I calculated the formation energy and mean nearest-neighbour distance of 7 crystals of space group Pmm2 with PET-OMAD-S, using UPET, and the table lists the results.

| crystal | formation energy (eV/atom) | mean nearest-neighbour distance (Å) |
|---|---|---|
| Zn2Cd3Pt3 | -0.229 | 2.7755 |
| PdPtS2 | -0.442 | 2.3054 |
| InAg2Sb | 0.077 | 2.8857 |
| AlGa3SbAs3 | -0.260 | 2.4873 |
| Sc2AlInN4 | -1.239 | 2.1643 |
| AgIrRu2 | 0.410 | 2.6443 |
| HfTi3Si4 | -0.580 | 2.6080 |

No crystal here exceeds the mean nearest-neighbour distance of InAg2Sb, which is 2.8857 Å, and none falls below that of Sc2AlInN4, which is 2.1643 Å. On the whole, the formation energy is higher where the mean nearest-neighbour distance is larger. Zn2Cd3Pt3 has a larger mean nearest-neighbour distance than AgIrRu2 (2.7755 Å against 2.6443 Å), yet its formation energy is lower: -0.229 eV/atom against 0.410 eV/atom.